Crystals that contain manganese: net spin moment per atom and formation energy

Calculations with PBE+U in VASP supply the net spin moment per atom and formation energy of 16 crystals that contain manganese, and these values make up the table below.

| crystal | structure | net moment per atom (μB) | formation energy (eV/atom) |
|---|---|---|---|
| Na2MnTlF7 | Ima2 | 0.000 | -2.693 |
| MnPdBi2O6 | C2/c | 0.000 | -1.495 |
| BaMnP2O8 | P-3m1 | 0.000 | -2.700 |
| Mn2In3FeO9 | Cmc2_1 | 0.000 | -1.945 |
| YMn2SbO6 | R3 | 0.000 | -2.518 |
| MgMnZnO4 | Imma | 0.000 | -2.229 |
| BaMnNiF7 | C2 | 0.200 | -3.087 |
| Mg6MnCuO8 | P4/mmm | 0.270 | -2.651 |
| VMn4FeO8 | C2/m | 0.286 | -2.069 |
| Sr5Mn2InO10 | I4/mmm | 0.389 | -2.622 |
| Rb2VMnF8 | P2/c | 0.500 | -3.086 |
| Ca3Mn4BiO12 | Pm | 0.650 | -2.352 |
| Ta4Mn3O12F2 | R-3m | 0.714 | -2.999 |
| Na2Mn3SbO8 | P31c | 0.857 | -1.995 |
| YMn4Co3O12 | Im-3 | 1.100 | -1.947 |
| VMn3O6 | Cmmm | 1.399 | -2.001 |

No clear tendency links the net spin moment per atom with the formation energy in this set of crystals. For the 3 crystals that contain vanadium, the mean net spin moment per atom amounts to 0.728 μB, compared with 0.322 μB for the remainder of the table.